# Table of change in volume per atom and maximum gap near the Fermi level for point defects in crystals that contain indium

Below are change in volume per atom and maximum gap near the Fermi level of 9 point defects in crystals that contain indium. All values were calculated with PBE using VASP.

<table>
<tr><th>crystal</th><th>crystal structure</th><th>defect</th><th>change in volume (%)</th><th>max. gap near the Fermi level (eV)</th></tr>
<tr><td>Sc5In2N7</td><td>R-3m</td><td>20% Ti</td><td>-2.5</td><td>0.22</td></tr>
<tr><td>GaInN2</td><td>Pmn2_1</td><td>6.25% S</td><td>4.4</td><td>0.24</td></tr>
<tr><td>InHF2</td><td>P4/mmm</td><td>6.25% O</td><td>0.4</td><td>0.61</td></tr>
<tr><td>Al3GaInN5</td><td>R3m</td><td>Hg-doped, cell of 40 atoms</td><td>0.1</td><td>0.70</td></tr>
<tr><td>AlInCu2O4</td><td>C2/m</td><td>Zn-doped, cell of 32 atoms</td><td>1.9</td><td>0.98</td></tr>
<tr><td>YGa6InN8</td><td>P-42m</td><td>Zn-doped, cell of 32 atoms</td><td>0.3</td><td>1.02</td></tr>
<tr><td>YAlInN3</td><td>P3m1</td><td>O-doped, cell of 24 atoms</td><td>0.0</td><td>1.55</td></tr>
<tr><td>Sc2GaInN4</td><td>P2/m</td><td>Zn-doped, cell of 32 atoms</td><td>0.5</td><td>1.71</td></tr>
<tr><td>AlInO3</td><td>R32</td><td>W-doped, cell of 40 atoms</td><td>-0.4</td><td>2.25</td></tr>
</table>

Sorting by maximum gap near the Fermi level gives no recognizable pattern in change in volume per atom.